Crystals of space group Pmmm: volumes per atom

Using vdW-DF-C09 as implemented in SIESTA 5.4.2, the volumes per atom were computed for 10 crystals of space group Pmmm. The table summarizes these values. Unlike the other columns, the mean atomic mass is not calculated but is fixed by the chemical formula.

| crystal | volume per atom (Å³) | mean atomic mass (u) |
|---|---|---|
| Mg2ZnO3 | 9.59 | 27.0 |
| HfNb7N8 | 10.74 | 58.8 |
| CdCoO2 | 11.33 | 50.8 |
| Nb7MoN8 | 10.55 | 53.6 |
| TiNb7N8 | 10.48 | 50.6 |
| ZrNb7N8 | 10.78 | 53.4 |
| Al4CoNi2Rh | 12.20 | 48.4 |
| Al4CoNi2Cu | 12.09 | 43.5 |
| SrCaTiSnO6 | 12.56 | 39.0 |
| Al4CoNi2Ir | 12.28 | 59.6 |

The volume per atom does not follow the mean atomic mass in any evident way here. The largest volume per atom in the table belongs to SrCaTiSnO6 (12.56 Å³), while Mg2ZnO3 has the smallest (9.59 Å³). If the table is divided into the 3 crystals that contain aluminium and the others, the mean volume per atom of the two groups is 12.19 Å³ and 10.86 Å³ respectively.